The table lists the densities of 11 crystals of space group P6/mmm, calculated with BLYP in the unnamed code. The mean atomic mass requires no calculation beyond the formula, so it is not a computed result.

| crystal | mean atomic mass (u) | density (g/cm³) |
|---|---|---|
| As | 74.92 | 5.9 |
| Ru | 101.07 | 11.3 |
| Pb | 207.20 | 9.8 |
| W | 183.84 | 17.8 |
| Ca | 40.08 | 1.5 |
| Pd | 106.42 | 10.6 |
| Mn | 54.94 | 8.2 |
| Sc | 44.96 | 3.0 |
| Sr | 87.62 | 2.6 |
| Fe | 55.84 | 8.5 |
| Au | 196.97 | 16.5 |

There is a tendency for a higher mean atomic mass to go with a higher density. The trend does not hold everywhere. Compared with Mn, Sr has a higher mean atomic mass (87.62 u against 54.94 u), but its density is lower (2.6 g/cm³ against 8.2 g/cm³). Although its atoms are heavier, Sr is the less dense of the two because they take up more room, with a volume per atom of 56.92 Å³ against 11.19 Å³ for Mn. Density is the mean atomic mass divided by the volume per atom, so the extra volume accounts for the result. The same holds for Pb and Ru: although Pb has a higher mean atomic mass, 207.20 u compared with 101.07 u, its density (9.8 g/cm³) is lower than that of Ru (11.3 g/cm³). Despite heavier atoms, Pb has the lower density, since they take up more space (35.14 Å³ per atom against 14.80 Å³ for Ru). With density defined as mean atomic mass over volume per atom, the volume difference settles the comparison. The density ranges from 1.5 g/cm³ for Ca to 17.8 g/cm³ for W.

Measured volumes are usually slightly smaller than those from BLYP, and measured densities correspondingly slightly higher.